Band gap and ionisation energy of films that contain titanium

The table lists the band gap and ionisation energy of 10 films that contain titanium. We calculate all values with LDA+U in SIESTA 5.4.2. The calculations use crystal structures that we relax beforehand with PBEsol.

| crystal | crystal structure | film | band gap (eV) | ionisation energy (eV) |
|---|---|---|---|---|
| Ti2O3(100) | Pnma | 3.9 Å | 0.482 | 4.573 |
| TiSiO4(100) | Cmmm | 9.4 Å | 0.985 | 7.854 |
| TiGeO4(010) | Cmmm | 9.6 Å | 1.011 | 7.579 |
| TiO2(001) | Pbcn | 7.3 Å | 2.399 | 6.684 |
| MgTi2O5(001) | Cmcm | 15.0 Å | 2.587 | 6.205 |
| ZrTiO4(100) | I-4m2 | 5.8 Å | 2.791 | 6.746 |
| MgTiO3(11-20) | R-3 | 10.1 Å | 3.195 | 6.969 |
| Sr2ZrTiO6(100) | I4/m | 11.2 Å | 3.261 | 6.182 |
| HfTiO4(110) | Pmc2_1 | 10.7 Å | 3.428 | 7.530 |
| Sr2HfTiO6(100) | I4/m | 5.6 Å | 3.890 | 5.320 |

Of all the crystals here, TiSiO4(100) shows the highest ionisation energy, at 7.854 eV, while Ti2O3(100) shows the lowest ionisation energy, at 4.573 eV. Sorting the crystals by band gap does not bring the ionisation energy into any clear order.